### Table: maximum atomic spin moment and gap between filled and empty levels of point defects in crystals that contain oxygen

Using the unnamed code at the HSE06 level, we calculated the maximum atomic spin moment and gap between filled and empty levels of 7 point defects in crystals that contain oxygen. The values are listed below. Each crystal structure was first relaxed with PBEsol, and the calculations were then performed on the relaxed structures.

```
crystal,crystal structure,defect,max. spin moment of an atom (μB),gap between filled and empty levels (eV)
LaFeBi2O6,R3,"O vacancy (4-fold site), cell of 29 atoms",3.899,0.43
ZrO2,P2_1/c,"Zr vacancy, cell of 23 atoms",0.771,0.00
Nb2O5,–,"O vacancy (site 4 of 5), sheet, cell of 27 atoms",0.704,0.38
HfSiO4,I4_1/amd,"Re-doped, cell of 48 atoms",0.612,2.29
ZrHf3O8,Pmm2,3.12% N,0.574,1.42
TiO2,P4_2/mnm,"25% Ta, −1% biaxial strain in the (001) plane",0.384,0.00
Ba2LaTaO6,R-3,"W-doped, cell of 40 atoms",0.366,0.75
```

The maximum atomic spin moment ranges from 0.366 μB for W-doped Ba2LaTaO6 to 3.899 μB for the O vacancy in LaFeBi2O6. In this table there is no clear relation between the maximum atomic spin moment and the gap between filled and empty levels.